### Calculated formation energy and net spin moment per atom for crystals of space group P4/nbm

The table lists the formation energy and net spin moment per atom of 6 crystals of space group P4/nbm, calculated with PBEsol in VASP. Mean atomic masses are taken from the formulas, not from the calculations.

```
crystal	formation energy (eV/atom)	net moment per atom (μB)	mean atomic mass (u)
LaTiAl2O6	-3.0016	0.100	33.67
SrCaRu2O6	-1.8956	0.313	42.58
MnNiF4	-1.8211	0.500	31.60
MnNiCl4	-0.6085	0.500	42.57
MnFeB	-0.4228	0.519	40.53
MnNiBr4	-0.4139	0.500	72.21
```

- The largest net spin moment per atom belongs to MnFeB with 0.519 μB, the smallest net spin moment per atom to LaTiAl2O6 with 0.100 μB.
- A larger net spin moment per atom tends to come with a higher formation energy.
- MnFeB and MnNiBr4 go against this. MnFeB has the larger net spin moment per atom (0.519 μB against 0.500 μB), yet its formation energy, -0.4228 eV/atom, is lower than that of MnNiBr4, -0.4139 eV/atom.
- Splitting the table by whether the crystals contain nickel gives a mean net spin moment per atom of 0.500 μB for those 3 and 0.311 μB for the others.